This table gives calculated values of the maximum zone-centre phonon frequency without LO shift and density for 9 crystals that contain molybdenum. The calculations were carried out with CHGNet 0.3.0 in the chgnet package.

```
crystal             max. phonon at Γ, no LO shift (cm⁻¹)  density (g/cm³)
Nb3MoO6 (R3)                                         689             6.50
Zr2HfMoO8 (Pmm2)                                     590             7.08
MgZnMo2O8 (P2)                                       789             4.96
ZrMoO5 (I4mm)                                        898             3.17
Li2TiMoO6 (P4/mmm)                                   760             3.61
MoTeO6 (P4/mmm)                                      913             4.67
MoGe2 (I4/mmm)                                       178             8.63
InAgMo2O8 (I-4)                                      795             5.75
WMoO6 (Amm2)                                         869             5.35
```

Crystals with a higher density tend to have a lower maximum zone-centre phonon frequency without LO shift, although the relation is not strict. The comparison of WMoO6 with Li2TiMoO6 runs against this pattern. Although WMoO6 has a higher density (5.35 g/cm³ versus 3.61 g/cm³), its maximum zone-centre phonon frequency without LO shift of 869 cm⁻¹ is higher than that of Li2TiMoO6 (760 cm⁻¹). The values of density span the interval between ZrMoO5, at 3.17 g/cm³, and MoGe2, at 8.63 g/cm³.

It should be kept in mind that such calculations do not establish whether each of these crystals can be synthesized. Some are known only as theoretical structures.